## Computed minimum direct gaps of crystals that contain zinc

For 11 crystals that contain zinc, the minimum direct gaps given here were computed at the LAK level using VASP. The crystal structures used here had previously been relaxed with PBE. The mean atomic mass requires no calculation beyond the chemical formula of each crystal.

\begin{tabular}{lrrr}
\hline
crystal & structure & mean atomic mass (u) & minimum direct gap (eV) \\
\hline
ZnCdO2 & R-3m & 52.45 & 0.7 \\
ZnO & P6\_3mc & 40.69 & 1.3 \\
K4ZnP2 & R-3m & 40.53 & 1.4 \\
ZnTe & P6\_3mc & 96.49 & 1.9 \\
ZnCdSeS & R3m & 72.21 & 1.9 \\
ZnSn5O6 & Cm & 62.91 & 2.1 \\
Zn3CdSe2S2 & Cmm2 & 66.33 & 2.1 \\
Cs2ZnSnBr6 & I4/m & 92.93 & 2.4 \\
Cs2ZnPbBr6 & I4/m & 101.78 & 3.1 \\
LiNbZnO4 & P4\_322 & 32.75 & 4.7 \\
Zn2P2O7 & C2/m & 27.70 & 4.9 \\
\hline
\end{tabular}

Of all entries, Zn2P2O7 shows the largest minimum direct gap (4.9 eV). At the other end stands ZnCdO2, with 0.7 eV. In this set of crystals, the minimum direct gap shows no clear dependence on the mean atomic mass. A mean minimum direct gap of 1.6 eV is found for the 3 crystals that contain cadmium, against 2.7 eV for all other entries.

Not every crystal considered here is necessarily one that can be made, and calculations of this kind do not settle the question. Some exist only on paper.